Calculated elastic constant C44, Young's modulus and formation energy for crystals that contain selenium

So what we're looking at is elastic constant C44, Young's modulus and formation energy for 10 crystals that contain selenium, all calculated with PET-OMat-S+D3(BJ) in UPET 0.3.1.

```json
[
  {"crystal": "MgGa2Se4 (R-3m)", "C44 (GPa)": 3.8, "Young's modulus (GPa)": 31.8, "formation energy (eV/atom)": -0.77},
  {"crystal": "Hg5TeSe2S2 (R3m)", "C44 (GPa)": 10.0, "Young's modulus (GPa)": 33.7, "formation energy (eV/atom)": -0.14},
  {"crystal": "Hg3Te2Se (P3m1)", "C44 (GPa)": 10.7, "Young's modulus (GPa)": 33.8, "formation energy (eV/atom)": -0.10},
  {"crystal": "Cd3Te2Se (P3m1)", "C44 (GPa)": 10.6, "Young's modulus (GPa)": 34.4, "formation energy (eV/atom)": -0.41},
  {"crystal": "Cd2SeS (P3m1)", "C44 (GPa)": 12.8, "Young's modulus (GPa)": 40.0, "formation energy (eV/atom)": -0.61},
  {"crystal": "Al5Ga3Te2Se3S3 (P3m1)", "C44 (GPa)": 9.4, "Young's modulus (GPa)": 46.3, "formation energy (eV/atom)": -0.56},
  {"crystal": "ZrSn2Se2S4 (P3m1)", "C44 (GPa)": 11.0, "Young's modulus (GPa)": 58.6, "formation energy (eV/atom)": -0.83},
  {"crystal": "Zn3Te2Se (P3m1)", "C44 (GPa)": 19.7, "Young's modulus (GPa)": 59.2, "formation energy (eV/atom)": -0.46},
  {"crystal": "Zr2SeS3 (P3m1)", "C44 (GPa)": 14.4, "Young's modulus (GPa)": 67.0, "formation energy (eV/atom)": -1.59},
  {"crystal": "Zn3HgSeS3 (P3m1)", "C44 (GPa)": 23.9, "Young's modulus (GPa)": 70.3, "formation energy (eV/atom)": -0.62}
]
```

For elastic constant C44, the two ends are Zn3HgSeS3 at 23.9 GPa and MgGa2Se4 at 3.8 GPa. So elastic constant C44 and Young's modulus tend to rise together, and a higher elastic constant C44 generally means a higher Young's modulus.

If you compare Hg3Te2Se with Al5Ga3Te2Se3S3, it goes against the trend. Hg3Te2Se has the higher elastic constant C44 (10.7 GPa against 9.4 GPa), and still its Young's modulus (33.8 GPa) is lower than that of Al5Ga3Te2Se3S3 (46.3 GPa). Take Zn3Te2Se 19.7 GPa, Cd3Te2Se 10.6 GPa, Hg3Te2Se 10.7 GPa. Only one element changes, down the group, and the elastic constant C44 shows no steady rise or fall.